**Survey of formation energy and band gap in crystals that contain lead**

This table collects the formation energy and band gap of 9 crystals that contain lead. The values come from r2SCAN+rVV10 calculations carried out in the unnamed code. The mean atomic mass follows directly from each formula and is not a calculated quantity.

\begin{tabular}{lrrrr}
\hline
crystal & structure & formation energy (eV/atom) & mean atomic mass (u) & band gap (eV) \\
\hline
PbBiAsI2 & P-6m2 & -0.24 & 149 & 0.000 \\
AgPbSeBr & P4/nmm & -0.18 & 118 & 0.000 \\
GePb6C5 & P3m1 & 1.26 & 115 & 0.000 \\
GePbCO & P3m1 & 0.39 & 77 & 0.000 \\
BePbS2 & I4/mcm & -0.77 & 70 & 0.000 \\
La2TiPbO6 & R-3 & -3.09 & 63 & 2.270 \\
CaPbO3 & R-3 & -2.02 & 59 & 1.991 \\
K2Ge2Pb2O7 & P-3 & -1.80 & 58 & 3.396 \\
CaTi2PbSO5 & Amm2 & -2.74 & 46 & 1.996 \\
\hline
\end{tabular}

A larger band gap generally goes with a lower formation energy. Compare K2Ge2Pb2O7 and CaTi2PbSO5. The band gap is larger for K2Ge2Pb2O7 (3.396 eV) than for CaTi2PbSO5 (1.996 eV), while the formation energy is higher for K2Ge2Pb2O7 (-1.80 eV/atom) than for CaTi2PbSO5 (-2.74 eV/atom). Dividing the table by whether the crystals contain oxygen gives 5 crystals with a mean formation energy of -1.85 eV/atom and a remainder with a mean of 0.02 eV/atom.